The table that follows reports the work function and surface energy of 12 films with (100) faces, each calculated with r2SCAN in VASP.

| crystal | crystal structure | film | work function (eV) | surface energy (J/m²) |
|---|---|---|---|---|
| Al3Ru4Mo(100) | I4/mmm | 8.5 Å | 4.88 | 2.63 |
| LaRhSi3(100) | I4mm | 8.5 Å | 3.98 | 1.22 |
| TiPtSi2(100) | Pmn2_1 | 6.0 Å | 4.59 | 1.18 |
| ZrPd7As2(100) | I4/mmm | 4.0 Å | 4.60 | 1.36 |
| GaNi7P2(100) | I4/mmm | 3.6 Å | 4.75 | 1.86 |
| BaSi(100) | Cmcm | 4.9 Å | 2.35 | 0.73 |
| ThPt2Si2(100) | P4/nmm | 6.4 Å | 4.17 | 1.57 |
| VNi2(100) | Immm | 6.2 Å | 4.40 | 2.85 |
| AuSn4(100) | Ccce | 13.1 Å | 4.34 | 0.53 |
| TaMoO4(100) | Cmmm | 10.4 Å | 4.18 | 1.03 |
| CaN2(100) | I4/mmm | 5.3 Å | 2.52 | 0.72 |
| IrRuO4(100) | P-42_1m | 4.5 Å | 5.94 | 2.02 |

Among these crystals, VNi2(100) has the highest surface energy at 2.85 J/m², while AuSn4(100) has the lowest at 0.53 J/m². Crystals with a higher surface energy tend to have a larger work function as well. An exception is LaRhSi3(100): its surface energy is higher than that of AuSn4(100) (1.22 J/m² against 0.53 J/m²), yet its work function is smaller (3.98 eV against 4.34 eV).